## Computed maximum shift of a host atom, maximum gap near the Fermi level, defect formation energy and maximum atomic spin moment across point defects in crystals that contain magnesium

The table below lists the maximum shift of a host atom, maximum gap near the Fermi level, defect formation energy and maximum atomic spin moment of 9 point defects in crystals that contain magnesium, all calculated with r2SCAN+rVV10 in the unnamed code.

```
crystal     crystal structure                                      defect  max. shift of a host atom (Å)  max. gap near the Fermi level (eV)  defect formation energy (eV)  max. spin moment of an atom (μB)
Mg2SiO4                spinel                Mg vacancy, cell of 55 atoms                            0.1                                5.55                         9.066                             0.200
RbMgF3       cubic perovskite                Rb vacancy, cell of 39 atoms                            0.0                                8.27                         7.577                             0.047
KMgF3        cubic perovskite                 F vacancy, cell of 39 atoms                            0.0                                5.59                         7.329                             0.020
MgZn3Cd2O6                 Cm  Cd vacancy (site 2 of 2), cell of 35 atoms                            0.2                                1.07                         5.293                             0.326
MgO                 rock salt            F interstitial, cell of 55 atoms                            0.8                                2.77                         2.357                             0.634
Mg3BN3                 P4/mmm            B interstitial, cell of 57 atoms                            0.7                                0.63                         1.996                             0.065
Mg2VO3                   Immm                 V vacancy, cell of 47 atoms                            0.2                                2.28                         0.995                             2.285
MgMnTeO6                 P312           Mn interstitial, cell of 28 atoms                            2.1                                0.89                        -0.182                             2.562
Mg6NiO8                 Fm-3m           Mg interstitial, cell of 31 atoms                            0.2                                2.25                        -4.671                             0.908
```

The maximum atomic spin moment ranges from 0.020 μB for the F vacancy in KMgF3 up to 2.562 μB for the Mn interstitial in MgMnTeO6. As a rule, though not without exceptions, the crystals whose defect formation energy is higher are those whose maximum atomic spin moment is smaller.

Contrary to this tendency, the Mg vacancy in Mg2SiO4 has a higher defect formation energy than the F vacancy in KMgF3 (9.066 eV against 7.329 eV), while its maximum atomic spin moment is larger (0.200 μB against 0.020 μB). Grouping the crystals gives the following means for the maximum atomic spin moment: 1.153 μB for the 6 that contain oxygen, and 0.044 μB for the remainder.